Calculated mean nearest-neighbour distance, extinction coefficient at 193 nm, refractive index at 589 nm and effective electron mass for crystals that contain germanium

For 8 crystals that contain germanium, mean nearest-neighbour distance, extinction coefficient at 193 nm, refractive index at 589 nm and effective electron mass were calculated with r2SCAN+rVV10, using VASP. The table gives the results.

| crystal | structure | mean nearest-neighbour distance (Å) | extinction coefficient at 193 nm | refractive index at 589 nm | electron mass (mₑ) |
|---|---|---|---|---|---|
| Ge2O3 | R-3 | 1.90 | 0.913 | 2.14 | 1.1 |
| Lu2Ge2O5 | P-3m1 | 2.26 | 1.189 | 2.74 | 0.4 |
| GeH4 | P2_12_12_1 | 1.52 | 0.035 | 1.71 | 0.5 |
| Sc2Ge2O5 | P-3m1 | 2.19 | 1.675 | 2.74 | 0.6 |
| PdGeO3 | C2/m | 1.83 | 1.271 | 2.40 | 1.3 |
| Mg2ZnGe3O6 | Pm | 1.91 | 1.267 | 2.82 | 0.5 |
| In2Ge2O5 | P-3m1 | 2.24 | 1.580 | 2.93 | 0.2 |
| Ge3SnO6 | R3 | 1.94 | 0.840 | 2.16 | 1.3 |

As a rule, where the refractive index at 589 nm is higher, the extinction coefficient at 193 nm is higher too. The tendency does not always hold. For Lu2Ge2O5, the refractive index at 589 nm is higher than for PdGeO3 (2.74 against 2.40), and still its extinction coefficient at 193 nm is lower (1.189 against 1.271). 1.675 for Sc2Ge2O5 is the highest extinction coefficient at 193 nm listed. The lowest is 0.035, for GeH4.